This table reports the mean nearest-neighbour distance and formation energy of 19 crystals that contain silver, calculated with PBEsol using the unnamed plane-wave code. Unlike the other columns, the mean atomic mass comes from the formula alone, not from the calculations.

| crystal | mean nearest-neighbour distance (Å) | mean atomic mass (u) | formation energy (eV/atom) |
|---|---|---|---|
| LuAgSn (P-62m) | 2.87 | 134 | −0.555 |
| Ag2SiPb (P6_3/mmc) | 2.80 | 113 | 0.533 |
| Na3AgSb4Se7S (Cm) | 2.80 | 78 | −0.512 |
| Cs2InAgBrCl5 (I4mm) | 2.79 | 75 | −1.424 |
| CuAg5Sn6 (R-3) | 2.72 | 110 | −0.007 |
| NiAg2PtRu4 (P4/mmm) | 2.63 | 109 | 0.640 |
| CuAgHgSiTe4 (I-4) | 2.60 | 114 | −0.074 |
| Cu2AgRh (Heusler) | 2.58 | 84 | 0.139 |
| Ag5I2N (R-3m) | 2.56 | 101 | 0.342 |
| AgGeAs (P4_2/mmc) | 2.55 | 85 | 0.350 |
| Ga2Ag2TeSe3 (Fmm2) | 2.50 | 90 | −0.327 |
| InAgS2 (Pna2_1) | 2.48 | 72 | −0.438 |
| AgGaS2 (Amm2) | 2.43 | 60 | −0.275 |
| FeAg2GeSe4 (Pmn2_1) | 2.43 | 83 | −0.121 |
| AlGaAg2S4 (Aem2) | 2.30 | 55 | −0.590 |
| RbKAlAgF6 (F-43m) | 2.11 | 37 | −2.775 |
| Ag3SbO4 (R3c) | 2.05 | 64 | −0.507 |
| Li4AgF5 (I4/mmm) | 1.95 | 23 | −2.415 |
| LuAgAs4O12 (P-1) | 1.75 | 43 | −1.377 |

At the upper end of the range of mean nearest-neighbour distance lies LuAgSn with 2.87 Å, and at the lower end LuAgAs4O12 with 1.75 Å. Moving to entries with a higher mean atomic mass, one usually finds that the mean nearest-neighbour distance is larger as well.

One deviation concerns Ag5I2N and Na3AgSb4Se7S, where the mean atomic mass is higher for Ag5I2N (101 u, compared with 78 u for Na3AgSb4Se7S) but the mean nearest-neighbour distance of Ag5I2N (2.56 Å) is smaller than that of Na3AgSb4Se7S (2.80 Å). Likewise, Ga2Ag2TeSe3 shows the higher mean atomic mass when compared with Cs2InAgBrCl5 (90 u and 75 u, respectively), but its mean nearest-neighbour distance is smaller (2.50 Å against 2.79 Å).